## Mean nearest-neighbour distance and formation energy in a set of crystals of four elements

Here I have collected mean nearest-neighbour distance and formation energy for 16 crystals of four elements. All values were calculated with SevenNet-0, using SevenNet.

| crystal | mean nearest-neighbour distance (Å) | formation energy (eV/atom) |
|---|---|---|
| Ba3SrIn4O10 (P1) | 2.23 | -2.106 |
| GaIn2AsP2 (Imm2) | 2.51 | -0.265 |
| AlBiAsP (P3m1) | 2.55 | -0.181 |
| LuZnCuAs2 (P3m1) | 2.56 | -0.644 |
| CoNiSiGe (P4mm) | 2.36 | -0.330 |
| Mn2Cu2SbAs (P2_1/m) | 2.52 | 0.024 |
| Sr2ZrHfO6 (Pmm2) | 2.19 | -3.312 |
| Na6AsPO8 (P23) | 1.91 | -1.934 |
| NaLaSn2O6 (Amm2) | 2.16 | -2.102 |
| Zr3SnO4F6 (Fm-3m) | 2.21 | -3.244 |
| GaTlTeS (Fmmm) | 2.86 | -0.026 |
| GaIn2BP4 (Pm) | 2.23 | -0.111 |
| Ti2BrNF2 (Pmmm) | 2.12 | -2.199 |
| ZrHf2GeO8 (R3m) | 2.13 | -2.830 |
| Ti4Pb2O9F2 (C2/m) | 2.01 | -2.752 |
| W2Mo2Si5Ge3 (Pm) | 2.63 | -0.341 |

Of all entries, Mn2Cu2SbAs shows the highest formation energy (0.024 eV/atom) and Sr2ZrHfO6 the lowest (-3.312 eV/atom). There is a tendency for mean nearest-neighbour distance and formation energy to go up together, with some exceptions. Zr3SnO4F6 and Na6AsPO8 go against this tendency. Zr3SnO4F6 has the larger mean nearest-neighbour distance (2.21 Å against 1.91 Å), yet its formation energy is lower (-3.244 eV/atom against -1.934 eV/atom). The 7 crystals that contain oxygen have a mean formation energy of -2.611 eV/atom, the others one of -0.453 eV/atom. A pair close in mean nearest-neighbour distance but not in formation energy is Zr3SnO4F6 and GaIn2BP4: mean nearest-neighbour distance 2.21 Å and 2.23 Å, formation energy -3.244 eV/atom and -0.111 eV/atom.